Scope: 16 crystals of the CsCl type. Quantities: Young's modulus and lattice parameter a. All were calculated with CHGNet 0.3.0 in the chgnet package.

| crystal | Young's modulus (GPa) | a (Å) |
|---|---|---|
| CoGe | 72 | 2.9020 |
| ZnAg | 13 | 3.1843 |
| MnAu | 43 | 3.2225 |
| MnNi | 76 | 2.9158 |
| AlIr | 162 | 3.0165 |
| ZrV | 70 | 3.3275 |
| AlRh | 121 | 3.0052 |
| VFe | 85 | 2.8863 |
| HfCo | 49 | 3.1606 |
| LuMg | 24 | 3.7309 |
| VRu | 58 | 3.0130 |
| HfV | 56 | 3.2930 |
| AlRu | 127 | 2.9987 |
| LuZn | 36 | 3.5019 |
| ZrZn | 26 | 3.3363 |
| VMn | 93 | 2.8783 |

The lattice parameter a of LuMg is the largest in the set (3.7309 Å). The lattice parameter a of VMn is the smallest (2.8783 Å). Sorting by lattice parameter a roughly reverses the order by Young's modulus. A larger lattice parameter a mostly means a lower Young's modulus. AlIr and CoGe go against this. AlIr has the larger lattice parameter a (3.0165 Å against 2.9020 Å), yet its Young's modulus is higher: 162 GPa against 72 GPa.